### On the distance to the site's neighbours and change in volume per atom of phosphorus-doped crystals

We consider here 11 phosphorus-doped crystals, whose distance to the site's neighbours and change in volume per atom were computed with PET-MAD-S 1.6+D3(BJ) in UPET 0.3.1 and are listed in the table that follows.

| crystal | crystal structure | defect | mean distance to neighbours (Å) | change in volume (%) |
|---|---|---|---|---|
| TiS3 | P2_1/m | P-doped, cell of 32 atoms | 2.541 | -0.2 |
| CdHgTeS | R3m | P-doped, cell of 28 atoms | 2.471 | -0.4 |
| Si5Ge3C2 | C2 | P-doped, cell of 30 atoms | 1.888 | -1.5 |
| Zr2HfSe4S2 | P3m1 | P-doped, cell of 36 atoms | 2.543 | -1.0 |
| W3MoSe4S4 | Pm | P-doped, cell of 24 atoms | 2.419 | 0.0 |
| WMoTe2S2 | P3m1 | P-doped, cell of 24 atoms | 2.421 | 0.1 |
| CuInS2 | I-42d | P-doped, cell of 32 atoms | 2.336 | 0.2 |
| InAlSb2 | P3m1 | P-doped, cell of 36 atoms | 2.567 | -1.7 |
| ZnSe | I-4m2 | P-doped, −1% biaxial strain in the (001) plane, cell of 32 atoms | 2.293 | -0.4 |
| ZrHf3Se4S4 | P3m1 | P-doped, cell of 36 atoms | 2.512 | -0.1 |
| CdCu2SnSe4 | I-42m | P-doped, cell of 32 atoms | 2.345 | -1.0 |

The change in volume per atom does not appear to follow the distance to the site's neighbours in any consistent way here. For the other crystals the mean change in volume per atom is -1.1 %, while for the 7 that contain sulfur it is -0.2 %.